Calculations with PW91 in SIESTA 5.4.2 yield the density, maximum zone-centre phonon frequency without LO shift, minimum optical phonon frequency and volume per atom of 9 crystals that contain nitrogen, which the table collects.

| crystal | density (g/cm³) | max. phonon at Γ, no LO shift (cm⁻¹) | min. optical phonon at Γ (cm⁻¹) | volume per atom (Å³) |
|---|---|---|---|---|
| MgSiN2 (R3m) | 2.98 | 1029 | 188 | 11.21 |
| TiWCN (R3m) | 10.44 | 692 | 168 | 10.25 |
| YSc2N3 (P-3m1) | 4.86 | 600 | 146 | 12.58 |
| MgSnN2 (P3m1) | 4.78 | 628 | 130 | 14.84 |
| YGaN2 (R-3m) | 6.28 | 572 | 88 | 12.33 |
| ScV2BrN2 (P-6m2) | 5.34 | 509 | 51 | 13.21 |
| GaInAsN (R3m) | 5.61 | 463 | 49 | 20.22 |
| K10BrN3 (P-6m2) | 1.68 | 276 | -39 | 36.18 |
| Sc2BN3 (P-3m1) | 4.15 | 736 | -510 | 9.52 |

On the whole, a higher maximum zone-centre phonon frequency without LO shift goes with a smaller volume per atom. MgSnN2 and YGaN2 depart from this pattern. The maximum zone-centre phonon frequency without LO shift is higher for MgSnN2 (628 cm⁻¹) than for YGaN2 (572 cm⁻¹), yet the volume per atom of MgSnN2, at 14.84 Å³, is larger than the 12.33 Å³ found for YGaN2. No crystal here exceeds K10BrN3 in volume per atom, and none falls below Sc2BN3. Negative entries in the table denote imaginary frequencies. Their presence shows that the structure is not stable in this form.